### Computed band gap, mean nearest-neighbour distance and density of crystals that contain strontium

Below are 7 crystals that contain strontium. Their band gap, mean nearest-neighbour distance and density come from calculations with RPBE, run in SIESTA. Keep in mind that the mean atomic mass is fixed by the formula. It is not an outcome of the calculations.

```json
[
  {"crystal": "SrAl4", "structure": "I4/mmm", "band gap (eV)": 0.000, "mean nearest-neighbour distance (Å)": 2.821, "density (g/cm³)": 2.86, "mean atomic mass (u)": 39.11},
  {"crystal": "SrCaAl4Si4", "structure": "P2/m", "band gap (eV)": 0.000, "mean nearest-neighbour distance (Å)": 2.649, "density (g/cm³)": 2.58, "mean atomic mass (u)": 34.80},
  {"crystal": "SrScCu10", "structure": "P6/mmm", "band gap (eV)": 0.000, "mean nearest-neighbour distance (Å)": 2.603, "density (g/cm³)": 6.71, "mean atomic mass (u)": 64.00},
  {"crystal": "SrZrO3", "structure": "cubic perovskite", "band gap (eV)": 3.211, "mean nearest-neighbour distance (Å)": 2.279, "density (g/cm³)": 5.05, "mean atomic mass (u)": 45.37},
  {"crystal": "SrHfO3", "structure": "cubic perovskite", "band gap (eV)": 3.720, "mean nearest-neighbour distance (Å)": 2.260, "density (g/cm³)": 7.17, "mean atomic mass (u)": 62.82},
  {"crystal": "Sr2TiNbO6", "structure": "P4/mmm", "band gap (eV)": 0.000, "mean nearest-neighbour distance (Å)": 2.163, "density (g/cm³)": 5.22, "mean atomic mass (u)": 41.20},
  {"crystal": "SrTiO3", "structure": "cubic perovskite", "band gap (eV)": 1.773, "mean nearest-neighbour distance (Å)": 2.147, "density (g/cm³)": 4.88, "mean atomic mass (u)": 36.70}
]
```

For most crystals here, the mean atomic mass and the density change in the same direction. A higher mean atomic mass usually comes with a higher density. SrAl4 and SrTiO3 go against this tendency. SrAl4 has the higher mean atomic mass of the two (39.11 u and 36.70 u), but its density of 2.86 g/cm³ is lower than that of SrTiO3, which is 4.88 g/cm³. Although SrAl4 has the heavier atoms, it is the less dense crystal. This follows from the volume per atom, which is 22.71 Å³ for SrAl4 but only 12.47 Å³ for SrTiO3. Dividing mass by volume, the extra room gives SrAl4 the lower density.